Crystals that contain aluminium: volume per atom and density

We report volume per atom and density of 13 crystals that contain aluminium, all computed with PBE using Quantum ESPRESSO. Densities from PBE are usually slightly too low, since its volumes are slightly larger than measured.

| crystal | structure | volume per atom (Å³) | density (g/cm³) |
|---|---|---|---|
| Al3CoRu2 | P-3m1 | 13.0 | 7.3 |
| Al4NiCu2Ru | Cmmm | 13.0 | 6.3 |
| AlInBN3 | P3m1 | 10.8 | 5.0 |
| Y2AlGaN4 | Pmm2 | 13.9 | 4.9 |
| BaAlGaTe4 | I222 | 36.3 | 4.9 |
| NbAl3 | I4/mmm | 16.0 | 4.5 |
| Al3In | I4/mmm | 19.2 | 4.2 |
| ScAlO3 | I4/mcm | 9.6 | 4.2 |
| Al7InN8 | Pm | 11.2 | 3.8 |
| ScAl3O6 | P-3m1 | 9.9 | 3.7 |
| MgAl10In | C2/m | 17.8 | 3.2 |
| Al3GaP4 | P-43m | 20.9 | 2.7 |
| LiAlO2 | P6_3/mmc | 10.0 | 2.7 |

Across the table, the volume per atom gives little indication of the density. Mean atomic mass over volume per atom gives the density. In u and Å³, a factor of 1.6605 converts it to g/cm³.

Among these crystals, BaAlGaTe4 shows the largest volume per atom and ScAlO3 the smallest, with 36.3 Å³ and 9.6 Å³. The mean volume per atom is 23.7 Å³ for the 3 crystals that contain gallium and 13.1 Å³ for all others.